**Calculated band gaps for crystals of space group Pm**

The table lists the band gaps of 10 crystals of space group Pm, calculated with HSE06@PBE in GPAW 26.7.0. The geometries were taken from an earlier relaxation with r2SCAN. Values of the mean atomic mass were taken from the formula of each crystal rather than from the calculations.

```
crystal      mean atomic mass (u)  band gap (eV)
Cd2Pb6Se5S3                 122.4            0.9
Hf2WMoO10                    56.9            2.6
Ga7BP8                       46.7            1.8
HfSi4GeN8                    34.0            4.3
YGaIn2N4                     55.5            1.7
Mg2ZnCd5O8                   50.3            1.6
LaLu2YO6                     67.4            5.4
ZrSi2GeO8                    29.0            3.5
Cs4ZnHgCl8                   77.2            4.5
MgZn3S4                      43.6            3.5
```

No clear relation between the mean atomic mass and the band gap was found in this table. Among these crystals, the band gap was largest for LaLu2YO6, with 5.4 eV, and smallest for Cd2Pb6Se5S3, with 0.9 eV.